Calculations with MACE-MPA-0 in MACE gave the outward shift of the neighbours, defect formation energy and maximum shift of a host atom of 16 gallium vacancies in crystals that contain gallium. The table below shows the results.

| crystal | crystal structure | defect | mean outward shift of neighbours (Å) | defect formation energy (eV) | max. shift of a host atom (Å) |
|---|---|---|---|---|---|
| Nb3Ga | Pm-3n | Ga vacancy, cell of 31 atoms | 0.0 | 2.5 | 0.1 |
| Sc2GaN3 | P3m1 | Ga vacancy (site 1 of 2), cell of 35 atoms | 0.6 | 3.9 | 0.7 |
| Ga4SbAsP2 | R3m | Ga vacancy (next to 3 P and 1 Sb), cell of 31 atoms | -0.2 | 1.9 | 0.5 |
| GaN | zinc blende | Ga vacancy, cell of 31 atoms | 0.2 | 5.3 | 0.2 |
| GaBAs2 | R3m | Ga vacancy, cell of 27 atoms | -0.3 | 1.0 | 0.4 |
| Al2Ga6AsP7 | P3m1 | Ga vacancy (site 5 of 6), cell of 47 atoms | -0.2 | 3.2 | 0.5 |
| GaIn3Sb3P | Pmm2 | Ga vacancy, cell of 31 atoms | -0.3 | 1.2 | 0.3 |
| Ga3InP4 | P-43m | Ga vacancy, cell of 31 atoms | -0.1 | 2.5 | 0.1 |
| AlGaO3 | R3c | Ga vacancy, cell of 39 atoms | 0.1 | 9.0 | 0.2 |
| Ga2In2Sb3As | Cm | Ga vacancy (next to 4 Sb), cell of 31 atoms | -0.3 | 1.2 | 0.4 |
| Al2Ga4PN5 | P3m1 | Ga vacancy (site 4 of 4), cell of 35 atoms | 0.3 | 5.3 | 0.6 |
| Ga4As3P | Amm2 | Ga vacancy (next to 4 As), cell of 31 atoms | -0.3 | 2.4 | 0.3 |
| GaInTe2 | – | Ga vacancy (site 2 of 2), sheet, cell of 35 atoms | -0.6 | 1.7 | 1.3 |
| GaIn3N4 | Pm | Ga vacancy, cell of 31 atoms | 0.3 | 5.3 | 0.4 |
| GaAlP2 | P-4m2 | Ga vacancy, cell of 31 atoms | -0.1 | 2.9 | 0.1 |
| GaAs | R-3m | Ga vacancy, cell of 27 atoms | -0.1 | 1.2 | 0.5 |

Most crystals with a larger outward shift of the neighbours also show a higher defect formation energy. The tendency does not hold for the Ga vacancy in Sc2GaN3 and the Ga vacancy in AlGaO3. The outward shift of the neighbours of the Ga vacancy in Sc2GaN3 is larger: 0.6 Å against 0.1 Å. But its defect formation energy is lower: 3.9 eV against 9.0 eV. The lowest defect formation energy is found for the Ga vacancy in GaBAs2, with 1.0 eV. The highest is found for the Ga vacancy in AlGaO3, with 9.0 eV. Averaged over the 4 crystals that contain aluminium, the defect formation energy is 5.1 eV. Averaged over the others, it is 2.5 eV.